Tellurium-doped crystals that contain selenium, distance to the site's neighbours, change in volume per atom and gap between filled and empty levels

The distance to the site's neighbours, change in volume per atom and gap between filled and empty levels in this table come from PBE+D3(BJ) calculations in GPAW and cover 15 tellurium-doped crystals that contain selenium.

```
crystal    crystal structure                                                                defect  mean distance to neighbours (Å)  change in volume (%)  gap between filled and empty levels (eV)
Ga2SeS                  P3m1                                            Te-doped, cell of 32 atoms                            2.625                   2.7                                      1.03
WSe2                P6_3/mmc                                            Te-doped, cell of 24 atoms                            2.700                   1.5                                      0.83
W3MoSe8                 Pmm2                                            Te-doped, cell of 24 atoms                            2.701                   1.5                                      0.77
GaSe                   P-6m2                                            Te-doped, cell of 32 atoms                            2.631                   1.4                                      0.71
Mo2SeS3                 Pmm2                                            Te-doped, cell of 24 atoms                            2.683                   1.7                                      0.70
MoSe2               P6_3/mmc                                            Te-doped, cell of 24 atoms                            2.691                   1.5                                      0.69
SnSeS                     Cm                                            Te-doped, cell of 27 atoms                            2.880                   1.4                                      0.63
W2Mo2SeS7               P3m1                                            Te-doped, cell of 48 atoms                            2.696                   1.5                                      0.56
W2Se3S                 P-6m2                                            Te-doped, cell of 36 atoms                            2.698                   1.0                                      0.54
Sn2SeS3                 P3m1                                            Te-doped, cell of 24 atoms                            2.864                   2.5                                      0.53
Hf3SeS5                 P3m1                                            Te-doped, cell of 36 atoms                            2.860                   2.0                                      0.49
HfSnSe4                P-3m1                                            Te-doped, cell of 24 atoms                            2.884                   1.2                                      0.14
Bi4Se3                  R-3m  Te-doped, +0.8% biaxial strain in the (0001) plane, cell of 28 atoms                            3.167                   0.8                                      0.10
ZrHfSnSe6               P3m1                                            Te-doped, cell of 36 atoms                            2.873                   0.9                                      0.08
TiSnSeS3                P3m1                                            Te-doped, cell of 24 atoms                            2.798                   1.8                                      0.00
```

Of all entries, Te-doped Ga2SeS has the largest gap between filled and empty levels, at 1.03 eV, and Te-doped TiSnSeS3 has the smallest, at 0.00 eV. I see a general tendency for a larger gap between filled and empty levels to go with a smaller distance to the site's neighbours.

One case against the trend: for Te-doped SnSeS the gap between filled and empty levels is 0.63 eV and the distance to the site's neighbours is 2.880 Å, for Te-doped TiSnSeS3 the gap between filled and empty levels is 0.00 eV and the distance to the site's neighbours is 2.798 Å. The larger gap between filled and empty levels here comes with the larger distance to the site's neighbours. I also found Te-doped WSe2 and Te-doped Mo2SeS3 going against it. With 0.83 eV against 0.70 eV, Te-doped WSe2 has a larger gap between filled and empty levels than Te-doped Mo2SeS3, while its distance to the site's neighbours of 2.700 Å is larger than that of Te-doped Mo2SeS3, which is 2.683 Å.